We computed band gaps with PBE in Quantum ESPRESSO for 7 crystals that contain oxygen, and the table gives the results. The structures used here had already been relaxed with PBEsol. The mean atomic mass in the table is not a calculated result: it follows directly from the chemical formula.

| crystal | mean atomic mass (u) | band gap (eV) |
|---|---|---|
| ScNbPb2O6 (Pmm2) | 64.8 | 2.4 |
| SrHfO3 (R3m) | 62.8 | 4.0 |
| Sr2HfMnO6 (P4/mmm) | 50.5 | 0.0 |
| TiFe2BiO6 (R3) | 46.5 | 0.0 |
| Co2SO (P3m1) | 41.5 | 0.0 |
| Y2Ge2O7 (Fd-3m) | 39.6 | 3.4 |
| ZrSiO4 (P-4m2) | 30.6 | 2.1 |

There is no obvious pattern linking the band gap to the mean atomic mass in these results.